# Results for point defects in crystals that contain aluminium: change in volume per atom and distance to the site's neighbours

Each of the 17 point defects in crystals that contain aluminium in the table was calculated with PET-OMat-S in UPET, and the table gives the resulting change in volume per atom and distance to the site's neighbours.

```
crystal     crystal structure                      defect  change in volume (%)  mean distance to neighbours (Å)
Al2PN                     R3m                    12.5% Si                -0.964                            1.832
AlGaPN                 Pmn2_1                    12.5% Mn                -1.486                            1.953
Al3GaPN3                 P3m1                    16.7% Zn                 1.532                            1.966
AlN                 rock salt                      3.7% C                 1.442                            2.015
Ga3AlN4                    Pm                    16.7% Sn                 6.053                            2.113
YAl2InN4                P-42m                       25% C                 2.672                            2.141
GaAlP2                     Cm                    12.5% Ni                -1.231                            2.254
AlB2P3                   P3m1  Ge-doped, cell of 24 atoms                 5.710                            2.315
AlInP2                    R3m  Ge-doped, cell of 28 atoms                -1.941                            2.368
AlAs                 wurtzite                    4.17% Si                -0.232                            2.421
AlMo4S8                 F-43m  Br-doped, cell of 26 atoms                 0.474                            2.493
Al5InSb6                   Pm  Ge-doped, cell of 24 atoms                -1.733                            2.521
ThAl8Pd4               I4/mmm  Fe-doped, cell of 26 atoms                -1.356                            2.622
Al2Ru                    Fddd  Co-doped, cell of 24 atoms                -0.811                            2.640
Al8SbAs7                   C2  Hg-doped, cell of 32 atoms                 1.270                            2.678
Al4NiPt2Ir               Pmm2                    12.5% Cd                 3.833                            2.911
Al4CuPt                  Cmme  Fe-doped, cell of 36 atoms                -0.272                            3.029
```

In this table, distance to the site's neighbours and change in volume per atom show no clear relation to each other. The largest distance to the site's neighbours in the table belongs to Fe-doped Al4CuPt (3.029 Å), the smallest to Al2PN with 12.5% Si (1.832 Å). For Ga3AlN4 with 16.7% Sn and YAl2InN4 with 25% C, the distance to the site's neighbours is nearly equal (2.113 Å against 2.141 Å), whereas the change in volume per atom differs markedly (6.053 % against 2.672 %). Among the 6 crystals that contain nitrogen, the distance to the site's neighbours averages 2.003 Å. For the remaining crystals, the average is 2.568 Å.